We calculated the minimum direct gaps for 15 crystals of four elements and collected the results in the table below. The method was RPBE, and the program was GPAW 26.7.0. All structures had been relaxed with PBE before we ran the calculations described here. We did not calculate the mean atomic mass. It came straight from the formula of each crystal.

| crystal | structure | mean atomic mass (u) | minimum direct gap (eV) |
|---|---|---|---|
| Cs2RbBiF6 | Fm-3m | 67.43 | 5.016 |
| LaLu2YO6 | Pm | 67.38 | 3.654 |
| Tl3BiSbCl9 | P3m1 | 90.21 | 2.847 |
| LaTiAsO6 | P312 | 39.74 | 2.720 |
| LaGa2BiO6 | I-42m | 58.33 | 2.597 |
| KSn2BiO6 | Pmm2 | 58.15 | 1.872 |
| K2TaNbO6 | Fm-3m | 44.80 | 1.815 |
| Li2TaVO6 | R-3 | 34.18 | 1.561 |
| Cs3KAg2Sb2 | Pm | 112.14 | 1.199 |
| Cs3KAg2As2 | Pm | 100.43 | 1.030 |
| Cs3KAg2Bi2 | Pm | 133.94 | 0.858 |
| SrAl2SnO6 | R32 | 35.63 | 0.763 |
| VAu3Se3S | R3m | 113.85 | 0.734 |
| GaIn2BN4 | Pm | 45.78 | 0.477 |
| K2NaNb3Se9 | P3m1 | 72.71 | 0.387 |

In this set of crystals, the mean atomic mass told us little about the minimum direct gap. We saw no clear pattern between them. The largest minimum direct gap in the table belonged to Cs2RbBiF6, with 5.016 eV, and the smallest to K2NaNb3Se9, with 0.387 eV. We then looked at a series in which one element moved down its group while the rest stayed the same: Cs3KAg2As2 1.030 eV, Cs3KAg2Sb2 1.199 eV, Cs3KAg2Bi2 0.858 eV. Here the minimum direct gap went up at some steps and down at others. Averaged over the 3 crystals that contain lanthanum, the minimum direct gap was 2.990 eV. Averaged over the others, it was 1.547 eV.

We should add that not every crystal in this list is known to be makeable. Calculations like ours do not show this, and some of the crystals exist only on paper.